Crystals of three elements, with linear thermal expansion coefficient at 300 K, Poisson's ratio, formation energy and density

Each of the 19 crystals of three elements in this table has its linear thermal expansion coefficient at 300 K, Poisson's ratio, formation energy and density given, calculated with r2SCAN in VASP 6.6.1.

```
crystal,structure,linear thermal expansion at 300 K (×10⁻⁶/K),Poisson's ratio,formation energy (eV/atom),density (g/cm³)
TiGa3N4,Pm-3m,11.28,0.279,-0.52,6.71
PtSnO4,P2/m,5.66,0.309,-1.24,9.05
GaAlN2,Cm,3.09,0.253,-1.18,4.75
ZrPdSi,Pnma,8.26,0.260,-1.05,7.61
Mg5Se4S,Immm,16.76,0.216,-1.50,3.94
Ga3BN4,P-43m,3.78,0.237,-0.64,5.83
AlGa3O6,R3,6.11,0.290,-2.41,5.88
Ti3AlN4,Pm-3m,7.48,0.215,-1.73,5.06
ZrNiSi,Pnma,8.19,0.243,-0.94,6.63
NbPtSi,Pnma,7.90,0.324,-0.86,11.52
Ca5Se4S,Immm,13.68,0.218,-2.34,3.55
ZrPtSi,Pnma,7.84,0.266,-1.24,10.64
Ba5Se4S,Immm,13.16,0.254,-2.39,4.78
AlGaO3,R3c,5.76,0.269,-2.73,5.30
IrSbSe,P2_13,6.67,0.239,-0.56,10.79
CaCd3F8,Pm-3m,15.93,0.346,-2.93,5.53
TiSi3O8,Cmmm,4.38,0.234,-2.96,4.26
ZrMoSi,Pnma,6.13,0.260,-0.77,7.06
K2PtCl4,P4/mmm,38.54,0.255,-1.57,3.39
```

The linear thermal expansion coefficient at 300 K ranges from 3.09 ×10⁻⁶/K for GaAlN2 up to 38.54 ×10⁻⁶/K for K2PtCl4. No clear link between the linear thermal expansion coefficient at 300 K and the density shows up in these rows. ZrNiSi 8.19 ×10⁻⁶/K, ZrPdSi 8.26 ×10⁻⁶/K, ZrPtSi 7.84 ×10⁻⁶/K. Going down the group, the linear thermal expansion coefficient at 300 K does not move in one direction throughout. PtSnO4 (linear thermal expansion coefficient at 300 K 5.66 ×10⁻⁶/K) and AlGaO3 (linear thermal expansion coefficient at 300 K 5.76 ×10⁻⁶/K) are nearly level in linear thermal expansion coefficient at 300 K. In density they differ clearly, 9.05 g/cm³ against 5.30 g/cm³.